**Computed band gap and volume per atom of crystals that contain gallium**

The table lists the band gap and volume per atom of 19 crystals that contain gallium, calculated with PW91 in Quantum ESPRESSO. We take the mean atomic mass from the formula. It is not a calculation result.

```
crystal,structure,band gap (eV),volume per atom (Å³),mean atomic mass (u)
Li3Ga2,R-3m,0.00,15.340,32.1
GaSb,wurtzite,0.00,29.801,95.7
YGaN2,P4/mmm,0.00,12.855,46.7
LiGa,Fd-3m,0.00,15.373,38.3
LaGa2,P6/mmm,0.00,24.066,92.8
Li2GaAu,F-43m,0.00,15.185,70.1
GaInAs2,P3m1,0.00,26.625,83.6
Ti2GaC,P6_3/mmc,0.00,13.774,44.4
GaInSb2,P3m1,0.00,33.075,107.0
Li2GaRh,F-43m,0.00,13.505,46.6
GaInN2,P3m1,0.23,13.812,53.1
GaInN2,R-3m,0.39,11.330,53.1
GaInP2,P3m1,0.45,23.586,61.6
AgGaS2,R3m,0.55,19.606,60.4
Ga2AsP,P-4m2,0.77,22.210,61.3
AgGaS2,I-42d,0.87,22.093,60.4
Sc2GaInN4,Pmm2,1.60,11.465,41.3
Al4GaP5,I-4m2,1.63,20.903,33.3
GaN,wurtzite,1.74,11.726,41.9
```

In general, where the mean atomic mass is higher, the volume per atom is larger too. Compare GaInN2 (R-3m) and Li3Ga2. The mean atomic mass of GaInN2 (R-3m) is higher, 53.1 u against 32.1 u, yet its volume per atom of 11.330 Å³ is smaller than the 15.340 Å³ of Li3Ga2. The tendency also fails for YGaN2 relative to Al4GaP5. The mean atomic mass of YGaN2 is higher, at 46.7 u against 33.3 u, but its volume per atom is smaller, at 12.855 Å³ against 20.903 Å³. Band gaps calculated with PW91 usually come out smaller than measured ones.